We begin with a table of 18 indium-doped crystals. It shows the maximum atomic spin moment, distance to the site's neighbours and change in volume per atom of each crystal, calculated in the unnamed code with PBEsol.

\begin{tabular}{lrrrrr}
\hline
crystal & crystal structure & defect & max. spin moment of an atom (μB) & mean distance to neighbours (Å) & change in volume (\%) \\
\hline
CdSiSnO5 & C2/c & In-doped, cell of 32 atoms & 0.23 & 2.0217 & 3.71 \\
Si3CO8 & C2 & In-doped, cell of 48 atoms & 0.16 & 2.0491 & 3.74 \\
CoF2 & P4\_2/mnm & In-doped, −1.6\% biaxial strain in the (001) plane, cell of 24 atoms & 2.46 & 2.0733 & 2.55 \\
Sr2TiFeO6 & P4/mmm & In-doped, cell of 40 atoms & 2.56 & 2.0888 & 2.36 \\
SiGeSn2O8 & P2 & In-doped, cell of 48 atoms & 0.09 & 2.0929 & 2.41 \\
SiGe4SnN8 & I-4 & In-doped, cell of 28 atoms & 0.24 & 2.0970 & 2.93 \\
LiTaO3 & R3c & In-doped, cell of 40 atoms & 0.33 & 2.1230 & 1.44 \\
CaTiGeO5 & C2/c & In-doped, cell of 32 atoms & 0.17 & 2.1291 & 2.44 \\
BaNi2As2O8 & R-3 & In-doped, cell of 52 atoms & 1.55 & 2.1464 & 1.74 \\
HfTi3O8 & C222 & In-doped, cell of 36 atoms & 0.42 & 2.1479 & 2.64 \\
BiFeO3 & R3c & In-doped, cell of 40 atoms & 3.62 & 2.1494 & 2.71 \\
MgSnO3 & R-3 & In-doped, cell of 40 atoms & 0.10 & 2.1680 & 0.48 \\
PbO2 & Pbcn & In-doped, cell of 24 atoms & 0.15 & 2.1707 & -0.09 \\
Sr4SnO6 & R-3c & In-doped, cell of 44 atoms & 0.09 & 2.1825 & 0.18 \\
MgF2 & P4\_2/mnm & In-doped, cell of 24 atoms & 0.16 & 2.2414 & 6.74 \\
CaSO4 & Cmcm & In-doped, cell of 48 atoms & 0.27 & 2.5048 & 0.98 \\
SrTiO3 & cubic perovskite & In-doped, cell of 40 atoms & 0.42 & 2.7630 & -0.09 \\
Mn3Cd2Te5 & R3m & In-doped, cell of 30 atoms & 4.29 & 2.8872 & 0.79 \\
\hline
\end{tabular}

Knowing the change in volume per atom of a crystal in this table does not allow a reliable guess at its maximum atomic spin moment.